**Crystals of space group P3m1 that contain carbon: band gap and lattice parameter a from calculations**

For 7 crystals of space group P3m1 that contain carbon we calculated the band gap and lattice parameter a with WC in GPAW 26.7.0, and the table collects the results. Keep in mind that the mean atomic mass comes from the formula, not from the calculations.

| crystal | mean atomic mass (u) | band gap (eV) | a (Å) |
|---|---|---|---|
| TaNbC | 95 | 0.00 | 3.1067 |
| SnC | 65 | 0.83 | 3.5533 |
| WSiC2 | 59 | 0.00 | 3.0921 |
| HfTi4NbC6 | 45 | 0.00 | 3.1061 |
| InSiCN | 42 | 1.55 | 3.2500 |
| GaSiCN | 31 | 2.76 | 3.1363 |
| AlSiCN | 20 | 3.29 | 3.0985 |

The band gap and the mean atomic mass mostly pull in opposite directions here. Where the band gap is larger, the mean atomic mass is usually lower. SnC and HfTi4NbC6 go against the trend. SnC has the larger band gap of the two (0.83 eV versus 0.00 eV), but its mean atomic mass of 65 u is higher than the 45 u we get for HfTi4NbC6. For the 3 crystals that contain nitrogen, the band gap averages 2.53 eV, compared with 0.21 eV for the remaining ones. It is worth remembering that some of these crystals exist only on paper, and calculations of this kind do not show which of them can be made.